This table presents the minimum direct gaps of 16 crystals of two elements. The values were computed with r2SCAN using GPAW 26.7.0. The atomic positions and cell shapes had been optimized beforehand with r2SCAN+rVV10. The mean atomic mass given in the table is derived from the composition rather than from the calculations.

```json
[
  {"crystal": "TlCl", "structure": "Cmcm", "mean atomic mass (u)": 120, "minimum direct gap (eV)": 2.659},
  {"crystal": "PbS", "structure": "P6_3mc", "mean atomic mass (u)": 120, "minimum direct gap (eV)": 0.612},
  {"crystal": "MoTe2", "structure": "P6_3/mmc", "mean atomic mass (u)": 117, "minimum direct gap (eV)": 1.074},
  {"crystal": "TlF", "structure": "rock salt", "mean atomic mass (u)": 112, "minimum direct gap (eV)": 2.206},
  {"crystal": "MoBr6", "structure": "Im-3m", "mean atomic mass (u)": 82, "minimum direct gap (eV)": 1.019},
  {"crystal": "SnS", "structure": "Pnma", "mean atomic mass (u)": 75, "minimum direct gap (eV)": 1.290},
  {"crystal": "SnS", "structure": "Cmcm", "mean atomic mass (u)": 75, "minimum direct gap (eV)": 0.983},
  {"crystal": "InCl", "structure": "Cmcm", "mean atomic mass (u)": 75, "minimum direct gap (eV)": 1.291},
  {"crystal": "SnO", "structure": "Pmn2_1", "mean atomic mass (u)": 67, "minimum direct gap (eV)": 2.353},
  {"crystal": "GeS", "structure": "Pnma", "mean atomic mass (u)": 52, "minimum direct gap (eV)": 1.272},
  {"crystal": "MoF6", "structure": "Im-3m", "mean atomic mass (u)": 30, "minimum direct gap (eV)": 4.687},
  {"crystal": "BS", "structure": "R-3m", "mean atomic mass (u)": 21, "minimum direct gap (eV)": 3.394},
  {"crystal": "SiC", "structure": "P-6m2", "mean atomic mass (u)": 20, "minimum direct gap (eV)": 2.306},
  {"crystal": "HS", "structure": "P4_12_12", "mean atomic mass (u)": 17, "minimum direct gap (eV)": 3.973},
  {"crystal": "MgC2", "structure": "rutile", "mean atomic mass (u)": 16, "minimum direct gap (eV)": 3.187},
  {"crystal": "B2O3", "structure": "R-3c", "mean atomic mass (u)": 14, "minimum direct gap (eV)": 5.799}
]
```

A larger minimum direct gap is usually accompanied by a lower mean atomic mass in this table. Not every pair follows the trend. TlCl, whose minimum direct gap is larger than that of GeS (2.659 eV versus 1.272 eV), has a mean atomic mass of 120 u, which is higher than the 52 u found for GeS. A further counterexample is provided by TlF and SnS (Cmcm). Although the minimum direct gap of TlF is larger (2.206 eV against 0.983 eV), its mean atomic mass is higher, at 112 u as opposed to 75 u for SnS (Cmcm). The minimum direct gap is largest for B2O3, with 5.799 eV, and smallest for PbS, with 0.612 eV.